# Computed Fermi velocity and formation energy, crystals that contain palladium

The table lists Fermi velocity and formation energy for 13 crystals that contain palladium, calculated with LDA in GPAW 26.7.0. The atomic mass column is taken from the formula and was not calculated.

```
crystal   structure  mean Fermi velocity (×10⁵ m/s)  mean atomic mass (u)  formation energy (eV/atom)
Mn3Pd          Pmm2                            2.33                    68                        0.10
SrPd           Cmcm                            3.40                    97                       −0.57
PdGe2      fluorite                            8.74                    84                       −0.26
Ag2PdSn     Heusler                            9.50                   110                       −0.10
Al2PdRu      P4/mmm                            7.68                    65                       −0.85
Ni3Pd          Pmm2                            1.79                    71                        0.09
CdNiPd2        Pmm2                            2.72                    96                       −0.07
InAuPd2     Heusler                            9.14                   131                       −0.42
CoCuPdSn       P3m1                            1.66                    87                        0.16
FePd      CsCl type                            2.66                    81                        0.17
Al2AuPd     Heusler                           12.52                    89                       −0.63
PdPTe            Cm                            7.53                    88                       −0.22
Ni2Pd     CdI2 type                            2.60                    75                        0.09
```

The Fermi velocity is highest for Al2AuPd and lowest for CoCuPdSn, at 12.52 ×10⁵ m/s and 1.66 ×10⁵ m/s. In most cases a higher Fermi velocity comes with a lower formation energy. The comparison between Ag2PdSn and SrPd breaks the pattern. The Fermi velocity is 9.50 ×10⁵ m/s for Ag2PdSn and 3.40 ×10⁵ m/s for SrPd, but the formation energy of Ag2PdSn, −0.10 eV/atom, is higher than the −0.57 eV/atom found for SrPd. For Al2PdRu and PdPTe the Fermi velocity is close, 7.68 ×10⁵ m/s against 7.53 ×10⁵ m/s, while the formation energy clearly differs, −0.85 eV/atom against −0.22 eV/atom. Of the entries, 3 contain nickel. Their Fermi velocity averages 2.37 ×10⁵ m/s, that of the others 6.52 ×10⁵ m/s.